Bulk modulus, elastic constant C13 and estimated Vickers hardness of crystals that contain arsenic

SevenNet calculations with SevenNet-l3i5 gave the bulk modulus, elastic constant C13 and estimated Vickers hardness of the 11 crystals that contain arsenic in the table.

| crystal | structure | bulk modulus (GPa) | C13 (GPa) | estimated Vickers hardness (GPa) |
|---|---|---|---|---|
| In3Sb2As | P3m1 | 40 | 28.3 | 2.13 |
| Ga2InSbAs2 | P3m1 | 44 | 27.3 | 3.23 |
| Ga2In2SbAs3 | R3m | 47 | 31.5 | 3.00 |
| Ga2InAs3 | P6_3mc | 52 | 31.9 | 3.96 |
| Ga7Sb2As5 | R3m | 54 | 32.3 | 3.94 |
| Al2SbAs | P3m1 | 54 | 36.9 | 3.50 |
| AlGa4SbAs4 | I-4m2 | 58 | 43.9 | 4.14 |
| Al2In4As3P3 | P3m1 | 59 | 35.2 | 4.52 |
| In4AsP2N | R3m | 61 | 37.4 | 4.16 |
| Ga7As5N2 | R3m | 66 | 38.1 | 3.56 |
| B5SbAs4 | R3m | 115 | 64.4 | 9.13 |

Sorting by elastic constant C13 roughly sorts by bulk modulus as well, with higher bulk moduli mostly among crystals of higher elastic constant C13. Not every pair fits. Although the elastic constant C13 of AlGa4SbAs4 is higher than that of In4AsP2N (43.9 GPa, 37.4 GPa), its bulk modulus, 58 GPa, is lower than the 61 GPa of In4AsP2N.